The following table summarises calculated minimum optical phonon frequency and density for 7 crystals with the rutile structure that contain fluorine, obtained with PBEsol in Quantum ESPRESSO. The mean atomic mass listed in the table is obtained from the formula, not from the calculations.

```
crystal	min. optical phonon at Γ (cm⁻¹)	density (g/cm³)	mean atomic mass (u)
MgF2	84.14	3.142	20.8
CaF2	50.01	2.757	26.0
ZnF2	57.97	4.939	34.5
PdF2	24.54	5.941	48.1
CdF2	30.95	5.431	50.1
SnF2	-140.16	4.582	52.2
HgF2	37.07	7.740	79.5
```

The two ends of the range in minimum optical phonon frequency are marked by MgF2, with 84.14 cm⁻¹, and by SnF2, with -140.16 cm⁻¹. Sorting the crystals by minimum optical phonon frequency reveals a general tendency for the mean atomic mass to be lower where the minimum optical phonon frequency is higher. Comparing HgF2 with PdF2 shows a departure from the tendency: HgF2 has the higher minimum optical phonon frequency (37.07 cm⁻¹ versus 24.54 cm⁻¹) but the higher mean atomic mass (79.5 u versus 48.1 u). The minimum optical phonon frequency is not monotonic along ZnF2 57.97 cm⁻¹, CdF2 30.95 cm⁻¹, HgF2 37.07 cm⁻¹, even though one element is simply replaced by the next heavier member of its group. In the table of phonon frequencies, a negative value stands for an imaginary frequency. Such a mode indicates that the structure is not stable in this form.